### Lattice parameter a and density of crystals with the bcc structure

The lattice parameter a and density of 7 crystals with the bcc structure were calculated with JDFTx at the SCAN level and are collected in the table.

```
crystal,a (Å),density (g/cm³)
Pt,3.13,21.10
Pd,3.09,11.96
Pb,3.88,11.81
Mo,3.14,10.29
In,3.70,7.55
Zn,3.07,7.47
Al,3.23,2.65
```

Of these crystals, Pb has the largest lattice parameter a, at 3.88 Å, whilst Zn has the smallest lattice parameter a, at 3.07 Å. We see no obvious link between density and lattice parameter a in this set. The density hardly separates Pd (11.96 g/cm³) from Pb (11.81 g/cm³), yet their lattice parameters a are 3.09 Å and 3.88 Å.